### Crystals of the CsCl type: density and lattice parameter a

The table lists the density and lattice parameter a of 6 crystals of the CsCl type, calculated with PBE+D3(BJ) in GPAW 26.7.0. The column for mean atomic mass follows from the formula of each crystal and does not depend on the calculations.

```
crystal  mean atomic mass (u)  density (g/cm³)  a (Å)
YCu                     76.23              6.3  3.425
LiO                     11.47              2.5  2.467
NaCl                    29.22              2.4  3.435
TiSe                    63.42              6.7  3.150
PbTe                   167.40              9.2  3.925
DyS                     97.28              8.3  3.387
```

Crystals with a higher density mostly have a higher mean atomic mass as well. Compared with NaCl, LiO has a higher density (2.5 g/cm³ against 2.4 g/cm³) but a lower mean atomic mass (11.47 u against 29.22 u), which runs against the trend. Compared with LiO, the crystal NaCl has heavier atoms but still the lower density. Its larger volume per atom, 20.3 Å³ against 7.5 Å³, accounts for this.